### Outward shift of the neighbours and maximum shift of a host atom of point defects in crystals that contain molybdenum

Below you will find 16 point defects in crystals that contain molybdenum, each with its outward shift of the neighbours and maximum shift of a host atom as calculated in VASP with PBE.

```
crystal    crystal structure                                                                                defect  mean outward shift of neighbours (Å)  max. shift of a host atom (Å)
Al5CuWMo              P4/mmm                                                   Cu-on-Mo antisite, cell of 32 atoms                                −0.018                            0.1
ZrMoN2                   P-6                                            Zr vacancy (3-fold site), cell of 35 atoms                                −0.028                            0.3
Re2MoO9                 Cmmm                                                          Re vacancy, cell of 23 atoms                                −0.142                            0.7
W2MoSi6                 C222                                                   Si-on-Mo antisite, cell of 36 atoms                                −0.012                            0.1
MoSi2                   Fmmm         Mo-on-Si antisite, +0.75% biaxial strain in the (110) plane, cell of 27 atoms                                 0.020                            0.0
NbW2Mo                  C2/m                                                           W vacancy, cell of 31 atoms                                −0.033                            0.1
W2MoC3                 P-6m2                                                    Mo-on-W antisite, cell of 24 atoms                                 0.002                            0.0
AlMo3                  Pm-3n                                                   Mo-on-Al antisite, cell of 32 atoms                                 0.012                            0.0
TiMo3N4                P-6m2  N vacancy (next to 6 Mo), +1.5% biaxial strain in the (0001) plane, cell of 31 atoms                                 0.014                            0.1
W3Mo5                   Pmmm                                            Mo vacancy (site 2 of 4), cell of 31 atoms                                −0.023                            0.0
MoS2                       –                                                    S vacancy, sheet, cell of 35 atoms                                −0.005                            0.1
Al10WMo                 P312                                            Al vacancy (site 2 of 5), cell of 35 atoms                                −0.040                            0.1
TiMoC                   P3m1                                                   Mo-on-Ti antisite, cell of 27 atoms                                 0.018                            0.0
Zr4MoC5                 R-3m                                     Mo-on-Zr antisite (site 1 of 2), cell of 30 atoms                                −0.077                            0.2
Rh3Mo               P6_3/mmc                                                          Rh vacancy, cell of 23 atoms                                −0.039                            0.1
Li6MoGeO8                 P2                                     Mo-on-Li antisite (site 5 of 6), cell of 32 atoms                                −0.058                            0.3
```

The outward shift of the neighbours ranges from −0.142 Å for the Re vacancy in Re2MoO9 up to 0.020 Å for the Mo-on-Si antisite in MoSi2. The outward shift of the neighbours and the maximum shift of a host atom mostly move in opposite directions here, with a larger outward shift of the neighbours usually meaning a smaller maximum shift of a host atom. Compare the N vacancy in TiMo3N4 with the Mo vacancy in W3Mo5: the outward shift of the neighbours is 0.014 Å for the N vacancy in TiMo3N4 and −0.023 Å for the Mo vacancy in W3Mo5, so the N vacancy in TiMo3N4 has the larger outward shift of the neighbours. Even so, its maximum shift of a host atom of 0.1 Å is larger than the 0.0 Å of the Mo vacancy in W3Mo5. Likewise, the Zr vacancy in ZrMoN2 has a larger outward shift of the neighbours than the Al vacancy in Al10WMo (−0.028 Å and −0.040 Å), but the maximum shift of a host atom of the Zr vacancy in ZrMoN2 is larger than that of the Al vacancy in Al10WMo, with 0.3 Å against 0.1 Å.